Formation energy, volume per atom and density in crystals of space group Pm that contain phosphorus

Below are formation energy, volume per atom and density for 9 crystals of space group Pm that contain phosphorus. The values come from PBEsol calculations run in VASP.

```
crystal        formation energy (eV/atom)  volume per atom (Å³)  density (g/cm³)
Ca3Ag2AuSb2P                       -0.765                  22.1            6.747
GaAlP2                             -0.485                  20.3            3.246
AlGa5P6                            -0.432                  20.2            3.853
Al4SbAsP2                          -0.365                  23.1            3.292
AlInAsP                            -0.336                  24.0            4.281
AlGa4In3P8                         -0.327                  22.0            4.234
AlGa2InSbP3                        -0.249                  23.4            4.395
Ga6In6SbAs2P9                      -0.239                  23.7            4.838
Si5GeP8                             0.028                  19.9            2.753
```

Density and volume per atom tend to rise together. A higher density usually comes with a larger volume per atom. The tendency does not always hold. For Ca3Ag2AuSb2P, the density is higher than for AlInAsP (6.747 g/cm³ against 4.281 g/cm³), and still its volume per atom is smaller (22.1 Å³ against 24.0 Å³).

Mean atomic mass in u, divided by volume per atom in Å³, then multiplied by 1.6605, gives the density in g/cm³. Mean volume per atom: 23.6 Å³ for the 3 crystals that contain arsenic, 21.3 Å³ for the others.

Not all of these crystals need be possible to make, and such calculations do not settle it. Some exist only on paper.